Calculated substitution energy and distance to the site's neighbours for arsenic-doped crystals

The values of substitution energy and distance to the site's neighbours below were calculated, not measured. They cover 10 arsenic-doped crystals and were obtained with PBE in the unnamed plane-wave code.

```
crystal	crystal structure	defect	substitution energy (eV)	mean distance to neighbours (Å)
LaFe4P12	Im-3	As-doped, cell of 34 atoms	0.535	2.370
LaMn2Si2	I4/mmm	As-doped, cell of 25 atoms	-0.499	2.421
NiSi2	fluorite	As-doped, cell of 24 atoms	0.766	2.428
SiGe3	P2/m	As-doped, cell of 32 atoms	0.393	2.504
SrSi2	P4_132	As-doped, cell of 24 atoms	-0.147	2.545
Si3Sn	P-4m2	As-doped, cell of 32 atoms	0.250	2.593
Cd2TeSe	R3m	As-doped, cell of 28 atoms	1.748	2.614
CdSe	wurtzite	As-doped, cell of 36 atoms	2.049	2.616
WSiGe	Pmmn	As-doped, cell of 24 atoms	0.389	2.722
GaInP2	C2/m	As-doped, cell of 36 atoms	-0.029	2.759
```

For the substitution energy, As-doped LaMn2Si2 marks the low end of the table and As-doped CdSe the high end. In these data, the distance to the site's neighbours does not follow the substitution energy in any clear way. The mean substitution energy is 0.192 eV among the 6 crystals that contain silicon. It is 1.076 eV among the others.

The defects are neutral. Their energies are for atoms exchanged with the pure elements.